For 14 crystals that contain scandium the reflectance at 589 nm, mean nearest-neighbour distance and band gap were computed with r2SCAN, using VASP, and the results are listed below. Keep in mind that the average atomic mass is simply worked out from the formula and involves no calculation of the crystal.

| crystal | reflectance at 589 nm (%) | mean nearest-neighbour distance (Å) | band gap (eV) | mean atomic mass (u) |
|---|---|---|---|---|
| ScB3N4 (P-43m) | 19 | 1.6953 | 3.32 | 16.7 |
| Sc2CuAgS4 (P222_1) | 30 | 2.4021 | 1.43 | 48.7 |
| Sc3GaN4 (P-43m) | 20 | 2.0413 | 2.40 | 32.6 |
| ScGa3N4 (P-43m) | 19 | 1.9819 | 2.76 | 38.8 |
| ScCuS2 (P-4m2) | 34 | 2.3583 | 1.49 | 43.2 |
| ScAl2Ag3O6 (C2/m) | 18 | 1.9834 | 1.98 | 43.2 |
| Sc2AlAg3O6 (C2/m) | 18 | 2.0002 | 2.27 | 44.7 |
| Sc2In2P3F3 (C2) | 33 | 2.2647 | 0.73 | 46.9 |
| ScAg2SbS4 (P2/m) | 43 | 2.6751 | 0.54 | 63.8 |
| ScN (zinc blende) | 21 | 2.1151 | 2.81 | 29.5 |
| ScInC3N6 (Cm) | 19 | 1.3920 | 1.85 | 25.4 |
| Sc3Ga5N8 (I-4m2) | 20 | 1.9897 | 2.49 | 37.2 |
| ScAgS2 (I-42d) | 23 | 2.4787 | 2.02 | 54.2 |
| Sc2CuAgS4 (I-4) | 30 | 2.3847 | 1.53 | 48.7 |

On the whole, the reflectance at 589 nm rises along with the mean nearest-neighbour distance: where the mean nearest-neighbour distance is larger, the reflectance at 589 nm is usually higher too. The trend does not hold everywhere. ScAgS2 has a larger mean nearest-neighbour distance than ScCuS2 (2.4787 Å vs. 2.3583 Å), and still its reflectance at 589 nm (23 %) is lower than that of ScCuS2 (34 %). A similar case is ScAl2Ag3O6 against ScInC3N6. The mean nearest-neighbour distance of ScAl2Ag3O6 is larger (1.9834 Å versus 1.3920 Å), but its reflectance at 589 nm of 18 % is lower than the 19 % of ScInC3N6. Averaged over the 5 entries that contain sulfur, the reflectance at 589 nm is 32 %, compared with 21 % for the remaining ones.